Computed values of densities for crystals of space group P3m1 that contain phosphorus

For 9 crystals of space group P3m1 that contain phosphorus, the densities were calculated with PBE+D3(BJ), using VASP 6.6.1, and are given below. The column of mean atomic mass was derived from the formulas alone.

```
crystal,density (g/cm³),mean atomic mass (u)
AlGa2B3P6,3.285,32.1
SiPbP2,4.869,74.3
TaPF,7.752,77.0
NbPI,6.354,83.6
NbPCl,4.695,53.1
AlGaSbP,4.223,62.4
NbPBr,5.631,67.9
ScBP2,3.490,29.4
TiPBr,4.239,52.9
```

Of the crystals in the table, TaPF had the highest density, at 7.752 g/cm³, and AlGa2B3P6 the lowest, at 3.285 g/cm³. The density tended to follow the mean atomic mass. Crystals whose mean atomic mass was higher generally showed a higher density. The tendency did not hold for AlGa2B3P6 and ScBP2. AlGa2B3P6 had a mean atomic mass of 32.1 u and a density of 3.285 g/cm³, while ScBP2 had 29.4 u and 3.490 g/cm³, so the higher mean atomic mass came with the lower density. Compared with ScBP2, AlGa2B3P6 had heavier atoms but a larger volume per atom (16.2 Å³ against 14.0 Å³), and this made it the less dense of the two.